# A table of mean nearest-neighbour distance and density for crystals of space group P-4m2

We used VASP with r2SCAN to calculate the mean nearest-neighbour distance and density of 18 crystals of space group P-4m2. The table shows what came out. Unlike the other columns, the mean atomic mass is taken from the formula and not from the calculations.

```
crystal         mean nearest-neighbour distance (Å)  density (g/cm³)  mean atomic mass (u)
Na4InBH8Cl2O8                                  1.38              2.5                 17.69
Si3GeO8                                        1.61              2.2                 23.74
CsKAl2F8                                       1.89              3.0                 31.50
AlGaIn2N4                                      2.00              6.1                 47.80
ZrSnO4                                         2.04              6.6                 45.66
AlIn5N6                                        2.10              6.5                 57.09
BaSr3Ca2Mo2O12                                 2.15              5.0                 43.21
Zr8N5                                          2.24              6.8                 61.53
Ca3Hf3Si2C2                                    2.44              6.3                 73.59
AlAgSe2                                        2.47              5.0                 73.20
ZnSnAs2                                        2.50              5.5                 83.48
Mn3PtAs                                        2.50              7.3                 86.96
AlCuTe2                                        2.59              5.2                 86.43
MgCd3Cu8                                       2.61              8.4                 72.49
Hg4TeS3                                        2.62              7.5                128.27
TlCuTe2                                        2.67              6.9                130.78
GaAgTe2                                        2.69              5.9                108.20
LuYNi2Sb2                                      2.72              8.4                104.13
```

Looking at the mean nearest-neighbour distance, the two ends are LuYNi2Sb2 (2.72 Å) and Na4InBH8Cl2O8 (1.38 Å). Most of the time, the crystals whose mean atomic mass is higher are also the ones whose mean nearest-neighbour distance is larger. ZnSnAs2 and MgCd3Cu8 depart from this pattern. The mean atomic mass is higher for ZnSnAs2 (83.48 u) than for MgCd3Cu8 (72.49 u), yet the mean nearest-neighbour distance of ZnSnAs2, at 2.50 Å, is smaller than the 2.61 Å found for MgCd3Cu8.